The table below gives the calculated band gaps of 10 crystals of three elements, obtained with PBE+U in Quantum ESPRESSO. The geometries used here come from an earlier relaxation with PBEsol. Unlike the other columns, the mean atomic mass comes straight from the formula rather than from the calculations.

```
crystal           band gap (eV)  mean atomic mass (u)
MgSb2O6 (C2/m)             1.54                  40.4
Ca3TiO5 (I4/mcm)           3.04                  27.6
Sr3TiO5 (I4/mcm)           3.10                  43.4
Na2CrO4 (Cmcm)             2.91                  23.1
TaVO5 (I4mm)               0.24                  44.6
AlAgSe2 (I-42d)            1.17                  73.2
SiGeO4 (I-4)               4.83                  27.5
CdTiO3 (Pnma)              2.49                  41.7
Cu4NF (P-43m)              0.18                  47.9
CuAgO (Cmme)               0.39                  62.5
```

In most cases a crystal with a larger band gap has a lower mean atomic mass. The tendency does not hold for Sr3TiO5 against MgSb2O6: the band gap is larger for Sr3TiO5 (3.10 eV against 1.54 eV), whereas its mean atomic mass is higher (43.4 u against 40.4 u). The tendency also fails for AlAgSe2 and TaVO5, where AlAgSe2 has the larger band gap, at 1.17 eV against 0.24 eV, while its mean atomic mass of 73.2 u is higher than the 44.6 u of TaVO5. At the top end, SiGeO4 reaches a band gap of 4.83 eV, and at the bottom end Cu4NF has 0.18 eV.